The calculations used PBEsol as implemented in Quantum ESPRESSO 7.5. They were carried out for 11 crystals that contain tellurium. The table gives the resulting minimum direct gap and effective hole mass. The mean atomic mass depends only on the formula. It is not an output of the calculations.

| crystal | mean atomic mass (u) | minimum direct gap (eV) | hole mass (mₑ) |
|---|---|---|---|
| In2Te5 (I4/m) | 124 | 0.8 | 0.3 |
| Cd2TeSe (P-4m2) | 108 | 0.4 | 0.1 |
| Ta2Te2Se9 (Fdd2) | 102 | 0.5 | 0.8 |
| Cd6TeSe5 (R3) | 100 | 0.5 | 0.2 |
| CdCu2SiTe4 (I-42m) | 97 | 0.4 | 0.1 |
| SiTe2 (I-42d) | 94 | 1.2 | 0.3 |
| CaCu2SiTe4 (I-42m) | 88 | 1.2 | 0.5 |
| Zn5Te2Se3 (Imm2) | 82 | 0.8 | 0.4 |
| Mg2Zn2Te3S (Cm) | 74 | 1.1 | 0.3 |
| BeTe (wurtzite) | 68 | 2.8 | 0.3 |
| K3TeF (Pm-3m) | 53 | 2.5 | 0.7 |

The mean atomic mass and the minimum direct gap tend to move in opposite directions. This holds for most entries. An exception appears with In2Te5 and CdCu2SiTe4. With 124 u, In2Te5 has the higher mean atomic mass, while CdCu2SiTe4 has 97 u. The minimum direct gap of In2Te5, 0.8 eV, is larger than the 0.4 eV of CdCu2SiTe4. A further counterexample is SiTe2 compared with Zn5Te2Se3. The mean atomic mass of SiTe2 is 94 u. The mean atomic mass of Zn5Te2Se3 is 82 u. Even so, the minimum direct gap of SiTe2 is larger: 1.2 eV for SiTe2 against 0.8 eV for Zn5Te2Se3. Taken together, the 3 crystals that contain cadmium average 0.4 eV in minimum direct gap. The remaining crystals average 1.4 eV.